### Electron–phonon coupling constant, phonon-limited resistivity at 300 K and volume per atom of crystals of two elements

For 14 crystals of two elements, the following table gives the electron–phonon coupling constant, phonon-limited resistivity at 300 K and volume per atom as calculated with PBEsol in the unnamed code. The mean atomic mass is included for reference and follows from the formula alone.

```
crystal,electron–phonon coupling λ,resistivity from phonons at 300 K (μΩ cm),volume per atom (Å³),mean atomic mass (u)
NbRe2 (I4/mmm),0.91,15.05,15.52,155.1
Ag2Au (Cmcm),0.17,2.93,16.78,137.6
Ta4Al3 (P6/mmm),0.88,58.01,16.35,115.0
TiMo3 (Fm-3m),0.34,7.17,15.21,83.9
Cu2Pd (I4/mmm),0.10,2.26,12.43,77.8
OsO2 (rutile),0.52,30.34,10.52,74.1
V3Pd2 (I4/mmm),0.40,21.51,13.60,73.1
Cu3Ge (Cu3Au type),0.32,5.79,12.23,65.8
Ti3Ru (Cmcm),0.53,36.00,15.15,61.2
VNi3 (I4/mmm),0.19,13.90,10.76,56.8
CaNi2 (cubic Laves),0.20,23.37,14.71,52.5
NbC (NiAs type),0.95,32.54,10.99,52.5
LiZr (CsCl type),0.59,34.37,18.32,49.1
RuB2 (Pmmn),0.40,29.91,8.84,40.9
```

Looking down the electron–phonon coupling constant column, the largest value belongs to NbC (0.95) and the smallest to Cu2Pd (0.10). The electron–phonon coupling constant and the phonon-limited resistivity at 300 K mostly go up together in this table: a larger electron–phonon coupling constant usually comes with a higher phonon-limited resistivity at 300 K. NbRe2 goes against this: its electron–phonon coupling constant is larger than that of OsO2 (0.91 against 0.52), yet its phonon-limited resistivity at 300 K is lower (15.05 μΩ cm against 30.34 μΩ cm).